For 12 crystals that contain nickel, I give the elastic constant C11 and minimum optical phonon frequency below. These are calculated values, obtained with PBEsol as implemented in SIESTA.

| crystal | structure | C11 (GPa) | min. optical phonon at Γ (cm⁻¹) |
|---|---|---|---|
| TiNiSi | half-Heusler | 304.82 | 312.15 |
| Al2NiRu | P4/mmm | 303.31 | 170.57 |
| NiPd3 | Cu3Au type | 278.76 | 155.73 |
| Al4Ni3Pt | R3 | 278.44 | 135.10 |
| NiRuSi | half-Heusler | 209.33 | 223.48 |
| MgNi4S6 | R-3 | 171.65 | 125.31 |
| InNiSn | half-Heusler | 165.21 | 147.93 |
| AlNi2Ag | Heusler | 163.48 | 193.93 |
| NiPdBi2 | P-3m1 | 134.36 | 97.39 |
| Li4NiHg2Sn | R3m | 120.55 | 51.98 |
| NiCuAgBi | F-43m | 114.03 | 85.13 |
| NiCu2PbS4 | I-4 | 95.78 | 68.22 |

On the whole, the elastic constant C11 follows the minimum optical phonon frequency: a higher minimum optical phonon frequency mostly comes with a higher elastic constant C11. I note an exception in AlNi2Ag and Al4Ni3Pt. The minimum optical phonon frequency is 193.93 cm⁻¹ for AlNi2Ag and 135.10 cm⁻¹ for Al4Ni3Pt, and the elastic constant C11 is 163.48 GPa and 278.44 GPa, so the elastic constant C11 of AlNi2Ag is lower. TiNiSi has the highest minimum optical phonon frequency here (312.15 cm⁻¹), while Li4NiHg2Sn has the lowest (51.98 cm⁻¹).